### Films with (001) faces compared by mean nearest-neighbour distance and work function

Using WC in SIESTA 5.4.2, we computed the mean nearest-neighbour distance and work function of 11 films with (001) faces. The table summarizes what came out.

```json
[
  {"crystal": "Zr2Ag(001)", "crystal structure": "–", "film": "12 Å, Zr at the surface", "mean nearest-neighbour distance (Å)": 2.9704, "work function (eV)": 3.114},
  {"crystal": "SnAs(001)", "crystal structure": "rock salt", "film": "8.6 Å", "mean nearest-neighbour distance (Å)": 2.8319, "work function (eV)": 4.377},
  {"crystal": "TiAl2(001)", "crystal structure": "I4_1/amd", "film": "18.1 Å", "mean nearest-neighbour distance (Å)": 2.7240, "work function (eV)": 4.048},
  {"crystal": "SrSi2(001)", "crystal structure": "P4_332", "film": "8.1 Å", "mean nearest-neighbour distance (Å)": 2.6408, "work function (eV)": 3.364},
  {"crystal": "Cu4Pt(001)", "crystal structure": "–", "film": "13 Å, Cu at the surface", "mean nearest-neighbour distance (Å)": 2.4974, "work function (eV)": 4.189},
  {"crystal": "VNi2(001)", "crystal structure": "Immm", "film": "7.5 Å", "mean nearest-neighbour distance (Å)": 2.4593, "work function (eV)": 4.466},
  {"crystal": "NiCu2(001)", "crystal structure": "Immm", "film": "11.2 Å", "mean nearest-neighbour distance (Å)": 2.4530, "work function (eV)": 4.479},
  {"crystal": "NiCu(001)", "crystal structure": "P4/nmm", "film": "14.1 Å", "mean nearest-neighbour distance (Å)": 2.4496, "work function (eV)": 4.586},
  {"crystal": "Al2CoNi(001)", "crystal structure": "P2_1", "film": "13.7 Å", "mean nearest-neighbour distance (Å)": 2.3771, "work function (eV)": 4.327},
  {"crystal": "Ge3Sn3Se4O8(001)", "crystal structure": "–", "film": "8 Å, Se at the surface", "mean nearest-neighbour distance (Å)": 2.0516, "work function (eV)": 5.378},
  {"crystal": "VO2(001)", "crystal structure": "P4_2/mnm", "film": "5.6 Å", "mean nearest-neighbour distance (Å)": 1.7793, "work function (eV)": 4.664}
]
```

The mean nearest-neighbour distance spans a range from 1.7793 Å for VO2(001) up to 2.9704 Å for Zr2Ag(001). In most rows, a larger work function is paired with a smaller mean nearest-neighbour distance. Treat this as a tendency, not a rule.

When SnAs(001) and SrSi2(001) are compared, the tendency is reversed: SnAs(001) has the larger work function, 4.377 eV against 3.364 eV, yet its mean nearest-neighbour distance is larger, 2.8319 Å against 2.6408 Å. Although the work function of NiCu(001) (4.586 eV) almost matches that of VO2(001) (4.664 eV), the mean nearest-neighbour distance does not: 2.4496 Å against 1.7793 Å.